The table below lists the effective electron mass, density, band gap and formation energy of 15 crystals of space group R32 that contain oxygen, which we calculate with PBE in VASP.

```
crystal	electron mass (mₑ)	density (g/cm³)	band gap (eV)	formation energy (eV/atom)
AlIn3O6	0.192	6.45	1.57	-1.8767
LaAl2AsO6	0.352	5.66	1.12	-2.5031
LaIn2BO6	0.386	6.00	0.60	-1.9357
SrSc2SnO6	0.410	4.89	1.34	-2.6919
Ga3InB4O12	0.443	4.75	2.34	-2.0701
RbHg2BO3F2	0.501	4.85	0.96	-1.5266
LaLu2YO6	0.532	7.76	3.99	-3.5109
AlBiO3	0.583	7.53	1.30	-1.8781
LaGa3B4O12	0.654	4.72	4.24	-2.3689
BaSc2ZrO6	0.675	5.05	3.04	-3.1765
CaSc2ZrO6	0.729	4.17	3.15	-3.2553
SrSc2TiO6	1.117	4.10	2.21	-3.0930
Sc2TiAlO6	1.773	3.64	0.37	-3.0013
Sc4S3O3	1.965	3.33	1.38	-2.5105
LiPC2O6	2.101	2.56	2.75	-1.2430
```

Where the density is higher, the effective electron mass is mostly smaller. An exception is LaLu2YO6: its density of 7.76 g/cm³ is higher than that of LaAl2AsO6 (5.66 g/cm³), while its effective electron mass of 0.532 mₑ is larger than that of LaAl2AsO6 (0.352 mₑ).

Likewise, AlBiO3 has a higher density than SrSc2SnO6 (7.53 g/cm³ versus 4.89 g/cm³) and still has an effective electron mass that is larger, with 0.583 mₑ against 0.410 mₑ. The effective electron mass is largest for LiPC2O6, at 2.101 mₑ, and smallest for AlIn3O6, at 0.192 mₑ. For the crystals that contain indium, 3 in number, the mean effective electron mass is 0.340 mₑ, while the remaining crystals average 0.949 mₑ. Band gaps calculated with PBE are usually smaller than measured ones. The densities here come from PBE, which usually gives slightly large volumes and therefore slightly low densities.